Table of minimum direct gap and volume per atom for crystals that contain beryllium

The table lists the minimum direct gap and volume per atom of 17 crystals that contain beryllium, calculated with r2SCAN in VASP 6.6.1.

| crystal | structure | minimum direct gap (eV) | volume per atom (Å³) |
|---|---|---|---|
| MgBeHg2Te4 | P3m1 | 0.573 | 31.88 |
| BeAg2GeS4 | I-42m | 1.123 | 19.73 |
| Be2Cd3Te5 | R3m | 1.542 | 30.09 |
| Zn2BeCdTe2Se2 | Cmm2 | 1.667 | 25.53 |
| ZnBeTeS | Cm | 2.244 | 20.82 |
| Mg3Zn2Be3S8 | C2/m | 2.265 | 17.13 |
| Be4TeO7 | F-43m | 2.379 | 9.08 |
| BeSe | NiAs type | 2.989 | 14.83 |
| Mg3Be2Se4S | I-4m2 | 3.398 | 21.61 |
| ZnBeS2 | P-4m2 | 3.650 | 16.89 |
| Be3CdO4 | I-42m | 3.709 | 8.80 |
| BeSe | zinc blende | 5.018 | 17.25 |
| BeSiN2 | Pca2_1 | 5.336 | 8.57 |
| BeWO4 | F-43m | 5.362 | 20.02 |
| KBe2BBr2O3 | R32 | 5.506 | 17.90 |
| CaBe3O4 | I-42m | 5.700 | 8.72 |
| MgBe2N2 | P-3m1 | 5.866 | 7.58 |

As the volume per atom increases, the minimum direct gap tends to decrease. One departure from the trend concerns BeWO4 and Be4TeO7. The volume per atom is 20.02 Å³ for BeWO4 and 9.08 Å³ for Be4TeO7, while the minimum direct gap is 5.362 eV and 2.379 eV respectively, so the minimum direct gap of BeWO4 is larger.